**Films that contain oxygen: calculated band gap, mean nearest-neighbour distance and electron affinity**

Using Quantum ESPRESSO with PBE, band gap, mean nearest-neighbour distance and electron affinity were calculated for 17 films that contain oxygen. The table gives the results.

| crystal | crystal structure | film | band gap (eV) | mean nearest-neighbour distance (Å) | electron affinity (eV) |
|---|---|---|---|---|---|
| CdO(110) | zinc blende | 10.9 Å | 0.471 | 2.178 | 5.22 |
| Y2O3(0001) | R-3c | 10.1 Å | 2.264 | 2.175 | 1.26 |
| LuScO3(001) | C2/m | 11.7 Å | 3.963 | 2.099 | 2.11 |
| ZrO2(001) | I4_1/amd | 5.4 Å | 3.541 | 2.082 | 2.35 |
| BaMnO3(11-20) | P6_3/mmc | 5.8 Å | 0.428 | 2.045 | 3.71 |
| HfO2(001) | Pbca | 10.2 Å | 3.700 | 2.044 | 3.53 |
| HfSnO4(100) | P-42_1m | 4.8 Å | 2.314 | 1.990 | 5.46 |
| TiSnO4(010) | Cmmm | 10.1 Å | 1.513 | 1.982 | 5.60 |
| ZrHfO4(001) | P2_1/c | 5.4 Å | 3.513 | 1.972 | 3.16 |
| ScTaO4(001) | P2/c | 10.3 Å | 3.328 | 1.941 | 3.37 |
| Cu3AgO2(0001) | R-3m | 12.5 Å | 0.853 | 1.924 | 4.46 |
| Si2P2O(010) | Cmc2_1 | 12.7 Å | 1.037 | 1.884 | 4.19 |
| AlInO3(010) | Cc | 12.3 Å | 2.088 | 1.818 | 4.42 |
| KSClO3(001) | – | 7 Å, S at the surface | 2.167 | 1.793 | 3.88 |
| VCrO4(110) | Cmcm | 9.3 Å | 0.247 | 1.739 | 4.73 |
| Si2SO3(0001) | – | 7 Å, S at the surface | 2.813 | 1.677 | 4.31 |
| SiO2(100) | C222_1 | 4.4 Å | 5.438 | 1.639 | 2.88 |

In general, the band gap falls as the electron affinity rises, with a few departures. Not every pair fits. HfSnO4(100) has 5.46 eV for the electron affinity and BaMnO3(11-20) has 3.71 eV, but the band gap of HfSnO4(100) (2.314 eV) is larger than that of BaMnO3(11-20) (0.428 eV).